The table lists the change in volume per atom and density of states near the Fermi level of 15 point defects in crystals that contain aluminium, calculated with r2SCAN+SOC in the unnamed plane-wave code.

| crystal | crystal structure | defect | change in volume (%) | DOS within 0.4 eV of the Fermi level (states/eV per atom) |
|---|---|---|---|---|
| Al2Cu | I4/mcm | 25% Sb | 11.142 | 0.291 |
| AlPt | P2_13 | Au-doped, cell of 64 atoms | 0.255 | 0.152 |
| Al3Ni2 | P-3m1 | Hg-doped, cell of 30 atoms | 1.484 | 0.292 |
| Ti2AlC | P6_3/mmc | Hf-doped, cell of 32 atoms | 1.278 | 0.362 |
| VAl3 | I4/mmm | 20% Ta | 1.807 | 0.192 |
| Al3Cu2 | P-3m1 | Zn-doped, cell of 30 atoms | -0.148 | 0.231 |
| Al4PN3 | P3m1 | S-doped, cell of 32 atoms | -0.134 | 0.105 |
| AlCo | CsCl type | Cd-doped, cell of 32 atoms | 1.902 | 0.401 |
| ScAl2 | cubic Laves | Zr-doped, cell of 24 atoms | -0.386 | 0.469 |
| Ba3Al3Ga2 | P6_3/mmc | Li-doped, cell of 32 atoms | 1.048 | 0.435 |
| Nb2AlC | P6_3/mmc | 25% Cd | 2.501 | 0.397 |
| Al5Mo | R-3c | W-doped, cell of 48 atoms | -0.027 | 0.244 |
| TiAlCu2 | Heusler | Cd-doped, cell of 32 atoms | 1.046 | 0.400 |
| TaAl3 | I4/mmm | Sc-doped, cell of 36 atoms | 1.117 | 0.205 |
| Sc2AlSi2 | P4/mbm | Cd-doped, cell of 30 atoms | 1.112 | 0.333 |

Zr-doped ScAl2 tops the table in density of states near the Fermi level with 0.469 states/eV per atom. S-doped Al4PN3 sits at the bottom with 0.105 states/eV per atom. The density of states near the Fermi level gives no useful indication of the change in volume per atom here. Al2Cu with 25% Sb and Hg-doped Al3Ni2 have nearly the same density of states near the Fermi level, 0.291 states/eV per atom and 0.292 states/eV per atom, but clearly different changes in volume per atom, 11.142 % and 1.484 %.